# On the band gap and density of crystals that contain oxygen

The table below lists the band gap and density of 10 crystals that contain oxygen, which I calculated with PBE in the unnamed code.

| crystal | structure | band gap (eV) | density (g/cm³) |
|---|---|---|---|
| Pb3O | Im-3m | 0.00 | 9.8 |
| SnBiO2 | P6/mmm | 0.00 | 6.9 |
| KTaO3 | cubic perovskite | 2.17 | 6.8 |
| La3YO6 | P3m1 | 3.90 | 6.3 |
| LaGdO2 | I4/mmm | 0.00 | 5.7 |
| GeSn2O3 | P4mm | 0.94 | 5.6 |
| Te2O | P4/nmm | 0.00 | 5.6 |
| In2Te2O | Cmc2_1 | 1.21 | 4.9 |
| GeSn3O | Pm-3m | 0.00 | 4.8 |
| MgIn2O4 | I-4 | 1.38 | 4.5 |

For SnBiO2 and KTaO3 the density is nearly the same, 6.9 g/cm³ and 6.8 g/cm³, whereas the band gap is clearly different, 0.00 eV and 2.17 eV. Here density and band gap do not follow each other in any obvious way.